## Longitudinal speed of sound and maximum atomic spin moment of crystals that contain iron

The table below lists the longitudinal speed of sound and maximum atomic spin moment of 10 crystals that contain iron, calculated with PBEsol in the unnamed plane-wave code.

| crystal | structure | longitudinal speed of sound (km/s) | max. spin moment of an atom (μB) |
|---|---|---|---|
| AlFe | CsCl type | 7.5 | 0.704 |
| MnFe | CsCl type | 6.9 | 1.684 |
| Fe3Ni | Cu3Au type | 5.9 | 1.783 |
| MnFe3 | Fm-3m | 6.7 | 2.139 |
| Fe6SiGeB | P-6 | 6.6 | 2.221 |
| Fe6Ge2B | P-62m | 6.2 | 2.272 |
| FeCoNi4Pt3 | Cm | 5.2 | 2.875 |
| FeF2 | rutile | 5.9 | 3.270 |
| FeTeO4F | C2/c | 4.2 | 3.793 |
| MnFeC2O6 | R-3 | 6.3 | 4.097 |

Maximum atomic spin moment and longitudinal speed of sound run roughly against each other: the crystals with a larger maximum atomic spin moment mostly have a lower longitudinal speed of sound. An exception is found for MnFeC2O6 and FeCoNi4Pt3: MnFeC2O6 has the larger maximum atomic spin moment of the two (4.097 μB against 2.875 μB), yet its longitudinal speed of sound is higher (6.3 km/s against 5.2 km/s). A further exception is found for Fe6SiGeB and Fe3Ni: Fe6SiGeB has the larger maximum atomic spin moment of the two (2.221 μB against 1.783 μB), yet its longitudinal speed of sound is higher (6.6 km/s against 5.9 km/s). In terms of longitudinal speed of sound, AlFe comes out on top with 7.5 km/s, and FeTeO4F at the bottom with 4.2 km/s. Not all of these crystals are necessarily accessible in practice. Such calculations cannot show this, and some of the structures are hypothetical.